Single layers that contain selenium compared by minimum direct gap and ionisation energy

For 8 single layers that contain selenium, we calculated minimum direct gap and ionisation energy with PBE, using the unnamed code. The results are given in the following table.

| crystal | minimum direct gap (eV) | ionisation energy (eV) |
|---|---|---|
| Ti2PtSe3S3 | 0.21 | 5.38 |
| TiTeSe | 0.58 | 5.31 |
| SbAsTe2Se | 0.60 | 4.62 |
| Zr2Se3S | 0.61 | 5.74 |
| ZrSeS | 0.67 | 5.87 |
| ScSbTe2Se | 0.98 | 5.22 |
| GaSbTe2Se | 0.98 | 5.04 |
| Ga4SeS5 | 2.14 | 5.89 |

Of all entries, SbAsTe2Se shows the lowest ionisation energy, 4.62 eV, and Ga4SeS5 the highest, 5.89 eV. In this table, the minimum direct gap and the ionisation energy show no clear relation to each other. SbAsTe2Se and Zr2Se3S have nearly the same minimum direct gap (0.60 eV and 0.61 eV), but their ionisation energy differs clearly: 4.62 eV against 5.74 eV. The 3 crystals that contain antimony have a mean ionisation energy of 4.96 eV, the others one of 5.64 eV.